Here are 12 crystals that contain strontium together with their minimum direct gaps. These values are calculated, not measured: the method is GLLB-SC, and the program is GPAW. The structures used here were relaxed beforehand with HSE06. The mean atomic mass needs no calculation of the electronic structure. The formula is enough to give it.

```
crystal          structure  mean atomic mass (u)  minimum direct gap (eV)
Sr3SiO                Imma                 61.39                     0.99
SrCa2SbN            P4/mmm                 60.71                     1.57
SrCa2AsN            P4/mmm                 51.34                     1.75
SrCa2PN             P4/mmm                 42.55                     1.95
SrZrN2                R-3m                 51.71                     2.16
SrCuSeF             P4/nmm                 62.28                     2.92
SrSe             CsCl type                 83.30                     3.25
SrCu2O2           I4_1/amd                 49.34                     3.38
SrSnO3                Imma                 50.87                     4.07
SrSnO3    cubic perovskite                 50.87                     4.31
SrWO4               I4_1/a                 55.91                     7.05
SrHfO3              I4/mcm                 62.82                     7.23
```

- There is no obvious tendency linking mean atomic mass and minimum direct gap among these crystals.
- The mean minimum direct gap is 1.86 eV for the 4 crystals that contain nitrogen and 4.15 eV for those that do not.
- A useful pair to look at is SrCa2AsN and SrSnO3 (cubic perovskite). With a mean atomic mass of 51.34 u and 50.87 u they are close, yet the minimum direct gap is 1.75 eV for SrCa2AsN and 4.31 eV for SrSnO3 (cubic perovskite).

Calculations like these do not show whether all of these crystals can be made, and some of them exist only on paper.